The formation energy and net spin moment per atom given here for 10 crystals of space group Cm were obtained by calculation, using PBEsol as implemented in VASP.

| crystal | formation energy (eV/atom) | net moment per atom (μB) |
|---|---|---|
| CdCoSe2 | -0.16 | 0.0 |
| MnHgS2 | -0.32 | 0.0 |
| Ni2Pt3Ir5 | 0.05 | 0.0 |
| TiNb2VS8 | -0.91 | 0.1 |
| BaMoAsPO8 | -2.13 | 0.2 |
| Ta4Co6CuRu | -0.18 | 0.2 |
| NiPd2Pt2 | -0.02 | 0.4 |
| CoNi2Cu3 | 0.16 | 0.4 |
| Mn3TlAuO8 | -1.28 | 0.6 |
| FePd5 | -0.04 | 0.8 |

In this table, the net spin moment per atom and the formation energy show no clear relation to each other.